### Calculated Debye temperature, mean nearest-neighbour distance, Poisson's ratio and longitudinal speed of sound for crystals of space group F-43m

We report the Debye temperature, mean nearest-neighbour distance, Poisson's ratio and longitudinal speed of sound of 13 crystals of space group F-43m. Each value was calculated with PBEsol, as implemented in VASP 6.6.1.

<table>
<tr><th>crystal</th><th>elastic Debye temperature (K)</th><th>mean nearest-neighbour distance (Å)</th><th>Poisson's ratio</th><th>longitudinal speed of sound (km/s)</th></tr>
<tr><td>Zr5SiN8</td><td>567.91</td><td>2.009</td><td>0.33</td><td>7.768</td></tr>
<tr><td>SiGe6O8</td><td>310.63</td><td>1.831</td><td>0.26</td><td>4.160</td></tr>
<tr><td>BaSrNbAlO6</td><td>611.44</td><td>2.110</td><td>0.24</td><td>7.309</td></tr>
<tr><td>TaCoW2</td><td>324.32</td><td>2.688</td><td>0.34</td><td>4.811</td></tr>
<tr><td>LiMgPtSn</td><td>299.37</td><td>2.778</td><td>0.30</td><td>4.272</td></tr>
<tr><td>CaMgAl4O8</td><td>673.77</td><td>1.948</td><td>0.33</td><td>8.758</td></tr>
<tr><td>CsRbAgSbCl6</td><td>179.86</td><td>2.852</td><td>0.35</td><td>3.453</td></tr>
<tr><td>Mg4HfSiO8</td><td>583.92</td><td>1.870</td><td>0.30</td><td>7.235</td></tr>
<tr><td>HfSi5N8</td><td>805.98</td><td>1.859</td><td>0.28</td><td>9.146</td></tr>
<tr><td>LuInCuAu</td><td>199.37</td><td>2.880</td><td>0.37</td><td>3.471</td></tr>
<tr><td>Au4PbBi</td><td>147.99</td><td>2.972</td><td>0.40</td><td>3.023</td></tr>
<tr><td>BaSrZnTeO6</td><td>450.05</td><td>2.136</td><td>0.29</td><td>5.853</td></tr>
<tr><td>TaRuWMo</td><td>380.63</td><td>2.717</td><td>0.31</td><td>5.472</td></tr>
</table>

- Au4PbBi has the highest Poisson's ratio in the table, and BaSrNbAlO6 has the lowest Poisson's ratio.
- The mean nearest-neighbour distance mostly increases together with the Poisson's ratio.
- The trend does not hold for Zr5SiN8 and LiMgPtSn. Although the Poisson's ratio of Zr5SiN8 is higher (0.33 compared with 0.30), its mean nearest-neighbour distance is smaller, at 2.009 Å against 2.778 Å.
- Crystals that contain oxygen, 5 in number, have a mean Poisson's ratio of 0.28, whereas the others have one of 0.34.